Calculated mean nearest-neighbour distance and minimum direct gap of crystals that contain carbon

The table below lists the mean nearest-neighbour distance and minimum direct gap of 10 crystals that contain carbon, which we calculate with PBE+D3 in VASP 6.6.1.

| crystal | mean nearest-neighbour distance (Å) | minimum direct gap (eV) |
|---|---|---|
| SnH5CI3N2 (Amm2) | 1.720 | 0.560 |
| SiC (zinc blende) | 1.891 | 4.536 |
| SiC (P6_3mc) | 1.888 | 3.346 |
| SiC (wurtzite) | 1.887 | 3.958 |
| KC (Immm) | 2.122 | 3.290 |
| SnC (zinc blende) | 2.198 | 0.665 |
| SnH5CBr3N2 (Amm2) | 1.639 | 0.849 |
| LiC (Immm) | 1.716 | 3.481 |
| SnH5CN2Cl3 (Amm2) | 1.558 | 1.612 |
| KC (I4_1/acd) | 2.128 | 3.303 |

Across the table, mean nearest-neighbour distance and minimum direct gap vary without a clear pattern between them. The mean nearest-neighbour distance of SnH5CI3N2 (1.720 Å) is close to that of LiC (1.716 Å), while their minimum direct gaps differ clearly: 0.560 eV against 3.481 eV.